### Minimum direct gaps across a set of crystals of three elements

Using GPAW 26.7.0 with PBEsol, the minimum direct gaps were calculated for 10 crystals of three elements, and the results are gathered in the table. Before these calculations, all structures were relaxed with r2SCAN. The mean atomic mass is not a calculated result but follows directly from the chemical formula.

| crystal | structure | mean atomic mass (u) | minimum direct gap (eV) |
|---|---|---|---|
| HfTiO4 | P-4m2 | 48 | 2.34 |
| LiBO2 | P2_1/c | 12 | 5.75 |
| MgGeO3 | Cmcm | 29 | 2.78 |
| ScNbO4 | P-4m2 | 34 | 2.13 |
| Pb4Se3S | Pmmm | 137 | 0.19 |
| BeSiN2 | I-42d | 16 | 3.44 |
| InTlTe2 | I4/mcm | 144 | 0.66 |
| SrPbTe2 | R-3m | 138 | 1.49 |
| Ca3PbSe4 | Pmmm | 80 | 1.98 |
| Ge3SnO8 | C2/m | 39 | 1.28 |

The minimum direct gap spans from 0.19 eV for Pb4Se3S up to 5.75 eV for LiBO2. In this set the mean atomic mass and the minimum direct gap pull in opposite directions: where the mean atomic mass is higher, the minimum direct gap is mostly smaller. Not every crystal follows this pattern. Compare Ca3PbSe4 and Ge3SnO8, whose mean atomic mass values are 80 u and 39 u, respectively. Although the mean atomic mass of Ca3PbSe4 is higher, its minimum direct gap (1.98 eV) is larger than that of Ge3SnO8 (1.28 eV). Taken as a group, the 3 crystals that contain lead show a mean minimum direct gap of 1.22 eV. For the remaining crystals the mean is 2.63 eV.